## Data on band gaps for crystals of space group R3m that contain selenium

Using GPAW with r2SCAN, we calculated the band gaps of 19 crystals of space group R3m that contain selenium, and the results are collected in the table. Before the calculations, each structure was relaxed with PBE+D3(BJ). The mean atomic mass needs no calculation beyond the formula itself.

| crystal | mean atomic mass (u) | band gap (eV) |
|---|---|---|
| Al2TeSe | 65.13 | 1.14 |
| ZrSeS | 67.42 | 0.26 |
| NbSeS | 67.98 | 0.00 |
| MoSeS | 68.99 | 0.76 |
| GaSe | 74.35 | 1.29 |
| SnSeS | 76.58 | 0.00 |
| NbSe2 | 83.62 | 0.00 |
| MoSe2 | 84.63 | 0.84 |
| ZnSnSe2 | 85.51 | 0.66 |
| TaSeS | 97.33 | 0.00 |
| WSeS | 98.29 | 0.94 |
| ReSeS | 99.08 | 0.00 |
| ZrTeSe | 99.27 | 0.15 |
| MoTeSe | 100.84 | 0.66 |
| InSbTeSe2 | 104.42 | 0.48 |
| WSe2 | 113.93 | 1.02 |
| BiSbTeSe2 | 123.26 | 0.56 |
| WTeSe | 130.14 | 0.84 |
| Bi2Te2Se | 150.43 | 0.59 |

No clear relation between mean atomic mass and band gap appears in this table. Splitting the table, the 3 crystals that contain tungsten average 0.93 eV in band gap, while the others average 0.46 eV. For NbSeS and MoSeS, the mean atomic mass hardly differs (67.98 u against 68.99 u), while the band gap does (0.00 eV against 0.76 eV).